Below are 15 crystals that contain selenium. For each, the formation energy, effective electron mass, band gap and effective hole mass were calculated with PBE, using Quantum ESPRESSO 7.5.

```
crystal             formation energy (eV/atom)  electron mass (mₑ)  band gap (eV)  hole mass (mₑ)
Zn7Se5S2 (R3m)                           -0.73                0.11            1.2             0.3
Pb3SeS2 (I4/mmm)                         -0.55                0.15            0.4             0.1
SrHgPbSe3 (P-6)                          -0.53                0.48            0.7             0.7
Cd2SeSO8 (C2/m)                          -1.09                0.44            2.0             1.9
Cd10TeSe8S (C222)                        -0.60                0.05            0.5             0.1
Zn5SeS4 (R3m)                            -0.79                0.15            1.5             0.4
Zn4TeSe2S (Aem2)                         -0.64                0.10            1.1             0.3
Zn4TeSeS2 (Cm)                           -0.66                0.12            0.9             0.3
Mg3Te2Se (P3m1)                          -0.98                0.19            1.8             0.5
Be3Cd3Se5S (P3m1)                        -0.60                0.15            0.9             0.4
Pb6TeSe4S (P-6m2)                        -0.46                0.25            0.9             0.4
Zn4TeSe2S (Ama2)                         -0.64                0.10            1.1             0.2
Pb5Te2SeS2 (I4mm)                        -0.45                1.50            0.7             0.3
Cd7Te2Se2S3 (Imm2)                       -0.56                0.06            0.3             0.2
ZnCd2TeSe2 (P3m1)                        -0.57                0.06            0.5             0.2
```

Among these crystals, the effective electron mass of Pb5Te2SeS2 is largest, namely 1.50 mₑ. That of Cd10TeSe8S is smallest, namely 0.05 mₑ. A trend is visible. Crystals with a larger effective electron mass mostly show a larger effective hole mass. Compare Pb3SeS2 and Zn4TeSe2S (Aem2). The effective electron mass of Pb3SeS2 is larger, at 0.15 mₑ against 0.10 mₑ. Yet its effective hole mass is smaller: 0.1 mₑ against 0.3 mₑ.